### Computed band gaps for a set of crystals of space group Pnnm

Listed below are 8 crystals of space group Pnnm together with their band gaps, as calculated with PBEsol in Quantum ESPRESSO. The crystal structures had been relaxed beforehand with PBE. The mean atomic mass is included for reference. It comes from the formula, not from the calculations.

```
crystal  mean atomic mass (u)  band gap (eV)
CaCl2                   36.99           5.25
Al2O3                   20.39           3.33
FeP2                    39.26           0.39
FeAs2                   68.56           0.26
CoNiAs2                 66.87           0.00
FeSb2                   99.79           0.00
NiSb2                  100.74           0.00
RuSb2                  114.86           0.00
```

In the series FeP2 0.39 eV, FeAs2 0.26 eV, FeSb2 0.00 eV, only one element changes, moving down a group of the periodic table, and the band gap falls at every step. On the whole, the mean atomic mass is lower in crystals whose band gap is larger, although not in every case. The tendency breaks down for CaCl2 and Al2O3: CaCl2 has the larger band gap of the two (5.25 eV against 3.33 eV), yet its mean atomic mass (36.99 u) is higher than that of Al2O3 (20.39 u). A useful split is between the 3 crystals that contain antimony and the others. The mean band gap is 0.00 eV for the former and 1.85 eV for the latter.